Calculated maximum gap near the Fermi level and defect formation energy of point defects in crystals that contain germanium

For 10 point defects in crystals that contain germanium I calculated the maximum gap near the Fermi level and defect formation energy with r2SCAN, running the calculations in GPAW 26.7.0. The table lists the results.

| crystal | crystal structure | defect | max. gap near the Fermi level (eV) | defect formation energy (eV) |
|---|---|---|---|---|
| SiGe3 | C2/m | Ge vacancy (next to 3 Ge and 1 Si), cell of 31 atoms | 0.210 | 3.3 |
| Si7Ge3 | C2 | Si vacancy (site 3 of 4), cell of 29 atoms | 0.317 | 3.7 |
| SiGe | C2/m | Ge-on-Si antisite (site 3 of 3), cell of 36 atoms | 0.679 | 0.0 |
| Si3Ge3N8 | P-6 | N-on-Ge antisite, cell of 28 atoms | 0.784 | 7.8 |
| SiGe3Sn2N8 | Pm | Si-on-Ge antisite (site 1 of 3), cell of 28 atoms | 1.930 | -2.6 |
| Ge4Se7S | C2 | S-on-Se antisite (site 3 of 4), cell of 36 atoms | 2.106 | -0.1 |
| Zr2SiGeO8 | I-4 | O vacancy (next to 1 Si), cell of 23 atoms | 2.374 | 6.2 |
| Ge2SiN4 | I-42d | Si-on-Ge antisite, cell of 28 atoms | 3.204 | -2.4 |
| ZrTi2GeO8 | Pm | Ge-on-Ti antisite (site 2 of 2), cell of 24 atoms | 3.620 | 4.8 |
| HfGeO4 | I4_1/a | O interstitial, cell of 25 atoms | 4.838 | 2.6 |

In this table I see no clear relation between the maximum gap near the Fermi level and the defect formation energy.

Defect energies in this data set refer to neutral defects, with atoms exchanged with the pure elements.